### Films that contain lead: minimum direct gap, ionisation energy and electron affinity

Each of the 9 films that contain lead in the table was calculated with SCAN in VASP 6.6.1, and the columns give the minimum direct gap, ionisation energy and electron affinity that came out. We did not relax the structures with the same method. They had been relaxed with PBE before these calculations.

```
crystal          crystal structure                     film  minimum direct gap (eV)  ionisation energy (eV)  electron affinity (eV)
SnPbSe2(100)                P4/nmm                    4.3 Å                     1.64                   4.941                    3.43
PbS(110)                 rock salt                   10.6 Å                     0.25                   4.549                    4.34
Ge2PbTe3(11-20)                  –  13 Å, Pb at the surface                     0.50                   4.199                    3.70
Pb4SeS3(10-10)                R-3m                    6.2 Å                     0.55                   4.834                    4.33
PbSnS2(11-20)                 R-3m                    8.4 Å                     1.44                   4.727                    3.41
Sn4PbTe5(110)               I4/mmm                    9.7 Å                     0.40                   4.296                    3.90
PbSe(001)                rock salt                   12.4 Å                     1.25                   4.734                    3.48
PbCO3(010)                    Pnma                    7.9 Å                     3.91                   7.151                    3.25
Pb2SeS(11-20)                 R-3m                   10.8 Å                     0.32                   4.636                    4.38
```

The electron affinity and the minimum direct gap broadly run against each other here. Where the electron affinity is larger, the minimum direct gap is mostly smaller. An example that breaks the trend is SnPbSe2(100), which has a larger electron affinity than PbSnS2(11-20) (3.43 eV and 3.41 eV) but a minimum direct gap that is larger (1.64 eV and 1.44 eV). In the electron affinity column the two ends are Pb2SeS(11-20) and PbCO3(010): Pb2SeS(11-20) has the largest electron affinity with 4.38 eV, and PbCO3(010) the smallest electron affinity with 3.25 eV. The mean electron affinity is 4.12 eV among the 4 crystals that contain sulfur and 3.55 eV among the rest.